For 16 crystals that contain rhenium I calculated the mean nearest-neighbour distance and density with PBEsol, using VASP. The results are in the table below. I took the mean atomic mass straight from the formula, not from the calculations.

| crystal | structure | mean nearest-neighbour distance (Å) | mean atomic mass (u) | density (g/cm³) |
|---|---|---|---|---|
| YRe2SiC | Cmcm | 2.196 | 100.3 | 10.86 |
| Hg2Re2O7 | Fd-3m | 2.019 | 80.5 | 10.56 |
| ReB2 | R-3m | 1.913 | 69.3 | 12.99 |
| GaRe3 | Cmcm | 2.615 | 157.1 | 17.78 |
| ReWTeO9 | P3m1 | 1.885 | 53.5 | 6.54 |
| ReMoO6 | P4mm | 1.838 | 47.3 | 5.81 |
| VRe3 | Cmmm | 2.587 | 152.4 | 17.80 |
| Be4GaRe | F-43m | 2.272 | 48.7 | 8.26 |
| CsRe2O6 | Fd-3m | 2.067 | 66.8 | 7.38 |
| RuRe | CsCl type | 2.645 | 143.6 | 16.75 |
| TiNb2Re | P2/m | 2.693 | 105.0 | 10.79 |
| Re3O4 | R-3m | 2.051 | 88.9 | 14.31 |
| ReW2Mo | Ama2 | 2.564 | 162.5 | 17.40 |
| Sr3ReH7 | P6_3/mmc | 2.037 | 41.5 | 4.59 |
| Re3B | Cmcm | 2.223 | 142.4 | 19.31 |
| IrRe3 | I4/mmm | 2.730 | 187.7 | 21.66 |

- Of all entries, IrRe3 has the largest mean nearest-neighbour distance, at 2.730 Å, and ReMoO6 has the smallest, at 1.838 Å.
- Sorting by mean atomic mass puts the crystals roughly, but not exactly, in order of rising mean nearest-neighbour distance.
- One exception is Hg2Re2O7: its mean atomic mass is higher than that of Be4GaRe (80.5 u against 48.7 u), yet its mean nearest-neighbour distance is smaller (2.019 Å against 2.272 Å).